The table below lists net spin moment per atom and work function for 8 films with (110) faces, calculated with r2SCAN in the unnamed plane-wave code. The crystal structures had been relaxed beforehand with a different method, PBEsol.

```
crystal	crystal structure	film	net moment per atom (μB)	work function (eV)
CoPd(110)	Pmmm	8.5 Å	1.139	4.91
MnCoNiPd(110)	–	8 Å, Co at the surface	1.728	4.69
MnCo2Si(110)	Heusler	7.9 Å	1.303	4.63
Mn2Ni5W3(110)	–	9 Å, Mn at the surface	0.838	4.34
Ni(110)	fcc	18.4 Å	0.728	4.29
Eu3Y2O5(110)	–	9 Å, Y at the surface	2.288	3.44
La2Co3(110)	Cmce	8.5 Å	0.427	3.01
EuO(110)	–	9 Å, Eu at the surface	3.500	2.48
```

Within this set, the work function gives no clear indication of the net spin moment per atom.